The calculations used PBEsol in Quantum ESPRESSO and cover 7 films that contain zinc. For each, the table gives the mean nearest-neighbour distance and ionisation energy.

\begin{tabular}{lrrrr}
\hline
crystal & crystal structure & film & mean nearest-neighbour distance (Å) & ionisation energy (eV) \\
\hline
ZnSe(110) & zinc blende & 10.0 Å & 2.402 & 5.64 \\
Zn2SeS(11-20) & R3m & 7.8 Å & 2.303 & 5.87 \\
Zn2CdO3(110) & I4/mmm & 6.7 Å & 2.112 & 4.99 \\
MgZnO2(11-20) & R-3m & 4.5 Å & 2.006 & 4.33 \\
ZnCdO2(010) & Cm & 6.8 Å & 1.967 & 5.97 \\
ZnHgO2(11-20) & P3m1 & 6.7 Å & 1.930 & 6.23 \\
ZnSiO3(001) & C2/m & 22.1 Å & 1.767 & 7.66 \\
\hline
\end{tabular}

ZnSiO3(001) shows the highest ionisation energy, 7.66 eV. At the other end, MgZnO2(11-20) has the lowest ionisation energy, 4.33 eV. In most cases, the crystals with the larger mean nearest-neighbour distance have the lower ionisation energy. The tendency does not hold for ZnSe(110) and MgZnO2(11-20). Although ZnSe(110) has a larger mean nearest-neighbour distance, 2.402 Å compared with 2.006 Å, its ionisation energy of 5.64 eV is higher than the 4.33 eV of MgZnO2(11-20).